Table of computed elastic constant C33, volume per atom, maximum zone-centre phonon frequency without LO shift and elastic constant C13 for crystals that contain fluorine

Listed below are 9 crystals that contain fluorine together with their elastic constant C33, volume per atom, maximum zone-centre phonon frequency without LO shift and elastic constant C13. These quantities were computed with PET-OMat-S, and the calculations were run in UPET 0.3.1.

| crystal | C33 (GPa) | volume per atom (Å³) | max. phonon at Γ, no LO shift (cm⁻¹) | C13 (GPa) |
|---|---|---|---|---|
| Li2CrF6 (P4_2/mnm) | 98 | 10.8 | 678.8 | 27.33 |
| CaCoF6 (R-3m) | 149 | 11.9 | 595.7 | 52.75 |
| MnWF6 (R-3) | 41 | 16.7 | 582.0 | 11.49 |
| Ti3C2F (P-4m2) | 186 | 11.6 | 574.5 | 78.83 |
| Cs2ZrFe3F12 (R-3m) | 56 | 18.5 | 567.2 | 17.28 |
| ZnCdF4 (I4_1/a) | 99 | 13.2 | 454.4 | 48.65 |
| Cs4Ni3HgF12 (R-3m) | 84 | 17.9 | 444.1 | 30.00 |
| CaClF (P4/nmm) | 50 | 17.7 | 327.7 | 39.55 |
| BaClF (P4/nmm) | 58 | 24.3 | 269.8 | 31.13 |

Of all the entries, Li2CrF6 shows the highest maximum zone-centre phonon frequency without LO shift (678.8 cm⁻¹), while BaClF shows the lowest maximum zone-centre phonon frequency without LO shift (269.8 cm⁻¹). The table shows a tendency for the maximum zone-centre phonon frequency without LO shift to decrease as the volume per atom increases, such that crystals with a larger volume per atom mostly have a lower maximum zone-centre phonon frequency without LO shift. One deviation concerns Cs2ZrFe3F12 and CaClF. The volume per atom is larger for Cs2ZrFe3F12, at 18.5 Å³ against 17.7 Å³, but the maximum zone-centre phonon frequency without LO shift of Cs2ZrFe3F12, 567.2 cm⁻¹, is higher than that of CaClF, 327.7 cm⁻¹.